Calculated minimum direct gaps for crystals that contain barium

For 12 crystals that contain barium, the minimum direct gaps were calculated with vdW-DF-C09 using SIESTA 5.4.2, and the results are given below. Before these calculations, the structures had been relaxed with PBEsol. The mean atomic mass required no calculation. It was determined from the formula of each crystal. Whether each of these crystals can actually be made was not shown by the calculations. Some of them exist only on paper.

| crystal | mean atomic mass (u) | minimum direct gap (eV) |
|---|---|---|
| Ba3GaN3 (P6_3/m) | 74.8 | 0.50 |
| Ba2TaGaN4 (P4mm) | 72.7 | 0.68 |
| Ba2TaAlO6 (P4/mmm) | 57.9 | 1.24 |
| BaNaZrBiO6 (F-43m) | 55.7 | 1.27 |
| BaSn2PbO6 (P4/mmm) | 67.8 | 1.55 |
| Cs2BaSnI6 (P4/m) | 128.3 | 1.56 |
| BaTi2PbO6 (P4/mmm) | 53.6 | 1.99 |
| Ba2TaBiO6 (Pmm2) | 76.1 | 2.20 |
| BaZnO2 (P3_121) | 58.7 | 2.47 |
| BaLaBiCl8 (C2) | 69.9 | 2.99 |
| BaZr2PbO6 (P4/mmm) | 62.3 | 3.39 |
| Ba2ZrSnO6 (Fm-3m) | 58.1 | 4.02 |

The minimum direct gap showed no clear dependence on mean atomic mass across the table. At 4.02 eV, Ba2ZrSnO6 showed the largest minimum direct gap of the table. Ba3GaN3 showed the smallest minimum direct gap, at 0.50 eV.